Work function and density of states near the Fermi level for a set of films with (100) faces

What follows is a table of 8 films with (100) faces with their work function and density of states near the Fermi level, each value calculated with BLYP in SIESTA 5.4.2. Before these calculations, the structures were relaxed with PBEsol.

\begin{tabular}{lrrrr}
\hline
crystal & crystal structure & film & work function (eV) & DOS within 0.2 eV of the Fermi level (states/eV per atom) \\
\hline
MnCoSi(100) & Pnma & 8.4 Å & 3.316 & 0.78 \\
AlPb(100) & C2/m & 5.3 Å & 3.195 & 0.57 \\
HfTi2(100) & C2/m & 4.8 Å & 3.197 & 1.57 \\
Pd2SiGe(100) & P2\_1 & 9.8 Å & 4.098 & 0.31 \\
Ti2Co(100) & I4/mmm & 11.8 Å & 2.755 & 1.17 \\
Hf2Pd(100) & I4/mmm & 9.8 Å & 2.814 & 0.78 \\
MnFe6(100) & C2/m & 4.4 Å & 3.610 & 1.29 \\
LiSc(100) & P4/nmm & 6.4 Å & 1.956 & 1.06 \\
\hline
\end{tabular}

Between the density of states near the Fermi level and the work function I can see no clear relation in this table. No crystal in the table has a density of states near the Fermi level above that of HfTi2(100), which is 1.57 states/eV per atom, or below that of Pd2SiGe(100), which is 0.31 states/eV per atom.